We ran r2SCAN calculations in GPAW for 6 crystals of space group P-4m2 and report their minimum direct gap and effective electron mass in the following table. We did not relax the structures with the same method: that step was done with PBE. The mean atomic mass is listed for reference and follows from the formula, not from any calculation.

```
crystal   minimum direct gap (eV)  mean atomic mass (u)  electron mass (mₑ)
ZrGeO4                       1.38                 37.98               0.281
GaAlP2                       2.04                 39.66               0.485
AlInP2                       2.07                 50.94               0.321
ZrHfO4                       4.89                 55.62               0.920
LaTaO4                       3.10                 63.98               0.871
Al4Sb3As                     1.26                 68.52               0.180
```

The effective electron mass ranges from 0.180 mₑ for Al4Sb3As to 0.920 mₑ for ZrHfO4. As a rule, the effective electron mass tends to be larger where the minimum direct gap is larger. Against the tendency, the effective electron mass of AlInP2 is smaller than that of GaAlP2 (0.321 mₑ against 0.485 mₑ), even though AlInP2 has the larger minimum direct gap (2.07 eV against 2.04 eV). The 3 crystals that contain oxygen have a mean effective electron mass of 0.691 mₑ, the others one of 0.329 mₑ.